We calculated band gap and lattice parameter c for 6 crystals of space group R3m that contain tellurium with revPBE+D3(BJ), using CP2K 2026.2. The table gives the results.

```json
[
  {"crystal": "ZnCdTe2", "band gap (eV)": 0.838, "c (Å)": 21.90},
  {"crystal": "AgBiTeSe", "band gap (eV)": 0.594, "c (Å)": 18.26},
  {"crystal": "Bi2Te2S", "band gap (eV)": 0.521, "c (Å)": 28.58},
  {"crystal": "Cd2TeSe", "band gap (eV)": 0.324, "c (Å)": 21.78},
  {"crystal": "LiGaTe2", "band gap (eV)": 0.000, "c (Å)": 20.85},
  {"crystal": "Sb2Te2S", "band gap (eV)": 0.222, "c (Å)": 28.09}
]
```

In this set, the lattice parameter c does not follow the band gap in any clear way. The lattice parameter c is largest for Bi2Te2S, at 28.58 Å, and smallest for AgBiTeSe, at 18.26 Å.